Calculated work function and density of states near the Fermi level of single layers

This table collects our PBE results for the work function and density of states near the Fermi level of 10 single layers. We run all calculations in GPAW. All structures have already been relaxed with PBEsol, and we use them as they are.

| crystal | work function (eV) | DOS within 0.2 eV of the Fermi level (states/eV per atom) |
|---|---|---|
| HfMoSe4 | 5.6 | 0.52 |
| CdFePBr | 5.3 | 0.41 |
| TaNbTe4 | 5.0 | 0.93 |
| Re2WS6 | 4.2 | 0.83 |
| TiMoS4 | 6.1 | 0.54 |
| FeRuTeC | 4.1 | 0.81 |
| ZrVS4 | 5.8 | 0.50 |
| TaMoTe4 | 4.8 | 0.70 |
| NiBi2Te4 | 4.3 | 0.70 |
| TiTaTe2S2 | 4.6 | 0.59 |

TaNbTe4 has the highest density of states near the Fermi level in the table, 0.93 states/eV per atom, and CdFePBr has the lowest density of states near the Fermi level, 0.41 states/eV per atom. As a tendency, the table pairs a higher density of states near the Fermi level with a smaller work function.

The tendency does not hold for TaNbTe4 and NiBi2Te4. Although TaNbTe4 has the higher density of states near the Fermi level of the two, 0.93 states/eV per atom against 0.70 states/eV per atom, its work function of 5.0 eV is larger than the 4.3 eV of NiBi2Te4. The comparison of TiMoS4 with CdFePBr gives a further exception. Although TiMoS4 has the higher density of states near the Fermi level, with 0.54 states/eV per atom against 0.41 states/eV per atom, its work function (6.1 eV) is larger than the value for CdFePBr (5.3 eV). For the remaining crystals the mean density of states near the Fermi level is 0.56 states/eV per atom, while for the 5 that contain tellurium it is 0.75 states/eV per atom.